For 9 point defects in crystals that contain bromine, the maximum atomic spin moment and gap between filled and empty levels were calculated with HSE06@PBE in GPAW. The results are given below. Geometries come from a prior relaxation with PBE+D3(BJ).

```
crystal,crystal structure,defect,max. spin moment of an atom (μB),gap between filled and empty levels (eV)
SnPb2I4Br2,P3m1,"Te-doped, cell of 36 atoms",0.202,0.15
MoTe4Br,P-1,"Cl-doped, cell of 24 atoms",0.267,0.69
HgIBr,P-4m2,12.5% Te,0.298,0.82
BiSbBr6,R3,"Si-doped, cell of 32 atoms",0.252,0.98
NbSeSBr2,C2/m,"P-doped, cell of 30 atoms",0.302,0.98
PdBr2,C2/c,4.17% Te,0.224,1.06
CdHgI2Br2,P-4m2,"Te-doped, cell of 24 atoms",0.342,1.09
ZrHfBr8,P2,"Br interstitial, cell of 31 atoms",0.306,1.41
BeBr2,Ibam,"Br vacancy, cell of 29 atoms",0.073,2.52
```

The largest and smallest values of maximum atomic spin moment are found for Te-doped CdHgI2Br2 (0.342 μB) and the Br vacancy in BeBr2 (0.073 μB) respectively. In this set, the maximum atomic spin moment does not follow the gap between filled and empty levels in any clear way.